Using GPAW and PBE, we calculated the band gap and mean nearest-neighbour distance for 6 crystals of space group R-3m that contain hydrogen, and the table shows the results. One property here is not a result of the calculations at all: the mean atomic mass follows from the formula alone. Keep in mind that PBE tends to give band gaps smaller than those found in measurements.

```
crystal   band gap (eV)  mean nearest-neighbour distance (Å)  mean atomic mass (u)
LaCeH6            0.000                                2.353                 35.63
LaLuH6            0.000                                2.202                 39.99
NaInH4            0.000                                2.053                 23.64
AlGa3H12          0.759                                1.755                 15.52
NaAsH6            0.000                                1.742                 12.99
NaPH6             0.412                                1.623                  7.50
```

The mean atomic mass generally follows the mean nearest-neighbour distance. Crystals with a larger mean nearest-neighbour distance mostly show a higher mean atomic mass, even if not all of them do. LaCeH6 and LaLuH6 go against this trend. LaCeH6 has the larger mean nearest-neighbour distance (2.353 Å against 2.202 Å), yet its mean atomic mass is lower, at 35.63 u against 39.99 u. Of all the crystals here, LaCeH6 has the largest mean nearest-neighbour distance (2.353 Å) and NaPH6 the smallest (1.623 Å).